The following table summarises the volume per atom and band gap of 10 crystals of space group Fd-3m, each calculated with r2SCAN+D3(BJ) as implemented in the unnamed plane-wave code.

| crystal | volume per atom (Å³) | band gap (eV) |
|---|---|---|
| La2Hf2O7 | 14.11 | 4.779 |
| TiO2 | 24.13 | 3.805 |
| Nd2Hf2O7 | 13.58 | 1.931 |
| SnS2 | 23.13 | 1.492 |
| AgPO3 | 9.58 | 1.415 |
| TaAgO3 | 14.00 | 1.393 |
| AgNbO3 | 13.99 | 1.324 |
| Sm2Hf2O7 | 13.35 | 1.121 |
| PdSe2 | 22.74 | 0.198 |
| LiAl | 15.53 | 0.000 |

Knowing the band gap of a crystal in this set tells one little about its volume per atom. For the 7 crystals that contain oxygen, the mean volume per atom comes to 14.68 Å³. The other crystals give a mean of 20.47 Å³. At the two ends of the range in volume per atom are TiO2, with 24.13 Å³, and AgPO3, with 9.58 Å³.